**Computed maximum atomic spin moment and density of states at the Fermi level of crystals of three elements**

This table collects calculated maximum atomic spin moment and density of states at the Fermi level for 6 crystals of three elements. The method throughout is PBEsol, and the program is SIESTA. All structures were first relaxed with PBE. Only then were the listed properties calculated, with a different method. The mean atomic mass is given from the formula of each crystal. No calculation of the structure enters it.

```
crystal,max. spin moment of an atom (μB),DOS at the Fermi level (states/eV per atom),mean atomic mass (u)
Fe3Cu3Sn2 (P-6m2),2.5,0.39,74
Fe2NiSn (Ama2),2.5,0.76,72
FeCoNi2 (P4/mmm),2.7,0.89,58
Mn3Cu3Sn2 (P-6m2),2.8,0.82,74
Mn2NiSn (Ama2),2.8,0.83,72
FeCoPd2 (P4/mmm),3.1,1.04,82
```

Of the crystals listed, FeCoPd2 has the highest density of states at the Fermi level, at 1.04 states/eV per atom, and Fe3Cu3Sn2 has the lowest density of states at the Fermi level, at 0.39 states/eV per atom. The maximum atomic spin moment and the density of states at the Fermi level tend to go together here. Where the maximum atomic spin moment is larger, the density of states at the Fermi level is mostly higher as well. Compare Mn3Cu3Sn2 with FeCoNi2: the maximum atomic spin moment of Mn3Cu3Sn2 is larger (2.8 μB against 2.7 μB), while its density of states at the Fermi level is lower (0.82 states/eV per atom against 0.89 states/eV per atom). This runs against the tendency.